### Band gaps for a set of crystals that contain zinc

For 13 crystals that contain zinc, the table gives the band gaps as obtained from PBEsol+D3 calculations carried out with GPAW 26.7.0. These calculations start from structures relaxed with r2SCAN+D3(BJ), not with the method used for the properties themselves. No calculation enters the mean atomic mass. It follows from the formula of each crystal.

| crystal | structure | mean atomic mass (u) | band gap (eV) |
|---|---|---|---|
| ZnGeSe3 | R-3 | 75.0 | 0.00 |
| Zn2PF | P-6m2 | 45.2 | 0.00 |
| Zn2PCl | P3m1 | 49.3 | 0.00 |
| Zn2PBr | P3m1 | 60.4 | 0.00 |
| ZnSnTeSe | P-6m2 | 97.7 | 0.17 |
| Zn2SiGeSe6 | R3 | 70.5 | 0.18 |
| Zn2PI | P3m1 | 72.2 | 0.72 |
| ZnH10C10I4N2 | P2_1/c | 27.1 | 1.03 |
| ZnCdH4O4 | P2/m | 24.6 | 1.89 |
| ZnH10C10N2Cl4 | P2_1/c | 13.5 | 1.96 |
| ZnPS3 | C2/m | 38.5 | 1.96 |
| ZnGeCl6 | C2 | 43.8 | 2.40 |
| ZnH10C10N2F4 | P2_1/c | 11.1 | 2.51 |

There is a general tendency in the table for the band gap to be smaller when the mean atomic mass is higher. The trend does not hold for Zn2PI and Zn2PF. With 72.2 u, Zn2PI has the higher mean atomic mass (against 45.2 u for Zn2PF), but its band gap is larger: 0.72 eV against 0.00 eV.

A further exception is found for ZnGeCl6 and ZnCdH4O4. The mean atomic mass of ZnGeCl6 is higher (43.8 u against 24.6 u), yet its band gap is larger (2.40 eV against 1.89 eV). Among the entries, 4 crystals contain hydrogen. Their band gap averages 1.85 eV, while the others average 0.60 eV.

As is usual for PBEsol+D3, the calculated band gaps here are likely to be smaller than the measured ones.